**Crystals that contain hafnium: band gaps**

The table below lists the band gaps of 13 crystals that contain hafnium, calculated with GLLB-SC in GPAW 26.7.0. The crystal structures used in these calculations had previously been relaxed with PBE+D3(BJ). It should be kept in mind that the mean atomic mass follows from the formula and is therefore not an outcome of the calculations.

| crystal | structure | mean atomic mass (u) | band gap (eV) |
|---|---|---|---|
| HfTiN2Cl2 | P2_1/m | 54.2 | 2.3 |
| HfSnO4 | P-3m1 | 60.2 | 4.4 |
| Zr2Hf3S10 | C2/m | 69.2 | 1.7 |
| HfO2 | CdI2 type | 70.2 | 7.6 |
| ZrHfBr4Cl4 | P2 | 73.1 | 4.9 |
| ZrHf3S8 | P2/m | 73.6 | 1.7 |
| HfS2 | P6_3mc | 80.9 | 2.0 |
| Hf2PS2Cl | Pm | 81.3 | 0.8 |
| ZrHfI4Cl4 | P2 | 91.9 | 3.3 |
| ZrHf2Se4S2 | Cm | 92.0 | 1.1 |
| Hf5Se4S6 | P3m1 | 93.4 | 0.8 |
| HfSeS | Pm | 96.5 | 1.0 |
| HfSeS | C2/m | 96.5 | 1.1 |

A mean band gap of 1.3 eV is found for the 8 crystals that contain sulfur, compared with 4.5 eV for the rest of the table. Crystals with a larger band gap tend to have a lower mean atomic mass, although the relation is not strict. The tendency does not hold for ZrHfI4Cl4 and Zr2Hf3S10. The band gap is 3.3 eV for ZrHfI4Cl4 and 1.7 eV for Zr2Hf3S10, but the mean atomic mass of ZrHfI4Cl4, 91.9 u, is higher than the 69.2 u of Zr2Hf3S10.